### Crystals of four elements: Young's modulus and longitudinal speed of sound

The 19 crystals of four elements in this table are compared by Young's modulus and longitudinal speed of sound. The calculations used PET-MAD-S 1.6 and were run in UPET.

| crystal | Young's modulus (GPa) | longitudinal speed of sound (km/s) |
|---|---|---|
| In3Au7Sn2Bi3 (P3m1) | 10 | 2.424 |
| Sb4Te4SeS (Pm) | 30 | 2.490 |
| KTiTlF6 (P3m1) | 39 | 3.352 |
| Cd6TeSe3S2 (Pm) | 41 | 3.600 |
| In2Ag7Au2Sn (Amm2) | 47 | 3.033 |
| Cu2AgAsSe4 (I-42m) | 49 | 3.846 |
| MgZn3HgTe5 (R3m) | 49 | 3.440 |
| BaCa3Cl4F4 (I4mm) | 53 | 4.649 |
| Al2In3Sb3As2 (R3m) | 64 | 4.058 |
| In2CuPS2 (I-4m2) | 71 | 4.682 |
| CdSnSeS (P4/mmm) | 72 | 4.012 |
| SrCaAsBr (P4/mmm) | 73 | 4.510 |
| Ga8Sb2As3P3 (Pm) | 102 | 4.874 |
| MgZn2C3N6 (C2/m) | 107 | 6.787 |
| YSc2InP4 (I4/mmm) | 123 | 6.080 |
| Si5GePbC5 (Cm) | 258 | 7.607 |
| Zr2NbCN2 (Imm2) | 350 | 7.538 |
| Hf3Ti2NbC6 (C2/m) | 427 | 7.016 |
| Hf2TiNbC4 (C2/m) | 429 | 6.991 |

The Young's modulus is highest for Hf2TiNbC4 (429 GPa) and lowest for In3Au7Sn2Bi3 (10 GPa). Crystals with a higher Young's modulus tend to have a higher longitudinal speed of sound. CdSnSeS and BaCa3Cl4F4 run against this tendency. Although the Young's modulus of CdSnSeS is higher, 72 GPa as against 53 GPa, its longitudinal speed of sound (4.012 km/s) is lower than that of BaCa3Cl4F4 (4.649 km/s). The mean Young's modulus is 402 GPa for the 3 crystals that contain niobium and 74 GPa for all others.